**Table of outward shift of the neighbours and maximum shift of a host atom for tin vacancies in crystals that contain oxygen**

We calculated the outward shift of the neighbours and maximum shift of a host atom of 15 tin vacancies in crystals that contain oxygen with SevenNet-l3i5 in SevenNet 0.13.0. The table reports the results.

```
crystal     crystal structure                                      defect  mean outward shift of neighbours (Å)  max. shift of a host atom (Å)
TiSnO4                 Pmn2_1                Sn vacancy, cell of 23 atoms                                   0.1                           0.27
BaSnO3       cubic perovskite                Sn vacancy, cell of 39 atoms                                   0.1                           0.13
Si3Sn9O16                C222  Sn vacancy (site 2 of 3), cell of 27 atoms                                   0.2                           0.62
Ba2SrSn3O9              P-3m1  Sn vacancy (site 1 of 2), cell of 29 atoms                                   0.1                           0.24
HfSn3O8                  C2/m  Sn vacancy (site 1 of 2), cell of 35 atoms                                   0.1                           0.25
GeSn3O8                  Pmm2  Sn vacancy (site 6 of 6), cell of 23 atoms                                   0.1                           0.47
Sn3PbO8                  Cmmm  Sn vacancy (site 1 of 2), cell of 23 atoms                                   0.1                           0.12
SnSiO4                   Cmmm                Sn vacancy, cell of 23 atoms                                   0.1                           0.37
SnO                         –         Sn vacancy, sheet, cell of 35 atoms                                   0.3                           0.33
MgCdSn2O6                  R3  Sn vacancy (site 2 of 2), cell of 39 atoms                                   0.2                           0.32
Rb2Sn2O3                 R-3m                Sn vacancy, cell of 27 atoms                                   0.5                           0.57
SnO2                 P4_2/mnm                Sn vacancy, cell of 23 atoms                                   0.1                           0.12
ZnCdSn2O6                  R3  Sn vacancy (site 2 of 2), cell of 39 atoms                                   0.3                           0.46
GeSnO4                   Cmmm                Sn vacancy, cell of 23 atoms                                   0.1                           0.15
MnSnO3                    R-3                Sn vacancy, cell of 39 atoms                                   0.3                           0.38
```

Crystals with a larger maximum shift of a host atom tend to have a larger outward shift of the neighbours as well. The tendency does not hold for the Sn vacancy in GeSn3O8 and the Sn vacancy in MgCdSn2O6. Although the maximum shift of a host atom is larger for the Sn vacancy in GeSn3O8, at 0.47 Å compared with 0.32 Å, its outward shift of the neighbours of 0.1 Å is smaller than the 0.2 Å of the Sn vacancy in MgCdSn2O6.